Calculations with PBE+SOC in SIESTA 5.4.2 provided the transverse speed of sound and volume per atom of 10 crystals of two elements, which are listed in the table below.

```
crystal    structure  transverse speed of sound (km/s)  volume per atom (Å³)
BaSe       rock salt                              2.15                  37.1
HfN        rock salt                              3.23                  11.7
MgTe     zinc blende                              1.91                  35.0
MgS      zinc blende                              3.11                  23.6
InN      zinc blende                              2.71                  16.5
BaS        rock salt                              2.44                  33.5
CsF      zinc blende                              0.95                  35.8
ZrN        rock salt                              4.51                  12.2
InN         wurtzite                              2.70                  16.5
BaO        rock salt                              2.60                  21.8
```

With 4.51 km/s, the transverse speed of sound of ZrN is the highest in the table. That of CsF, 0.95 km/s, is the lowest. The table shows a tendency for the volume per atom to be smaller in crystals whose transverse speed of sound is higher. The trend does not hold for MgS and InN (wurtzite). Although the transverse speed of sound of MgS is higher, at 3.11 km/s compared with 2.70 km/s, its volume per atom is larger: 23.6 Å³ against 16.5 Å³.